## Crystals of space group Cm and their calculated maximum atomic spin moment and formation energy

The table below lists the maximum atomic spin moment and formation energy of 14 crystals of space group Cm, all calculated with PBE+U in VASP 6.6.1.

```
crystal       max. spin moment of an atom (μB)  formation energy (eV/atom)
LiFe2P2O8                                  4.3                       -2.40
Ta4Mn3O13                                  4.6                       -2.85
Al6Co2B4O17                                2.7                       -2.97
VMn2PO7                                    4.6                       -2.46
Fe11AgO17                                  4.3                       -1.58
BaCrFeO4                                   4.1                       -2.24
Mg3V8MnO16                                 4.6                       -2.65
Zn3FeBiO6                                  4.2                       -1.67
Ba6CoRu2O12                                2.7                       -2.49
Ni4B3SbO10                                 1.8                       -1.92
Rb2Cr2O3F2                                 2.9                       -2.27
Na6Li2Fe5O10                               3.7                       -1.64
Sr4V2BiO9                                  1.2                       -2.77
Mn3GaInO6                                  4.6                       -2.05
```

Of all the crystals in the table, Fe11AgO17 has the highest formation energy, -1.58 eV/atom, and Al6Co2B4O17 the lowest, -2.97 eV/atom. Knowing the maximum atomic spin moment of a crystal in this table tells us little about its formation energy.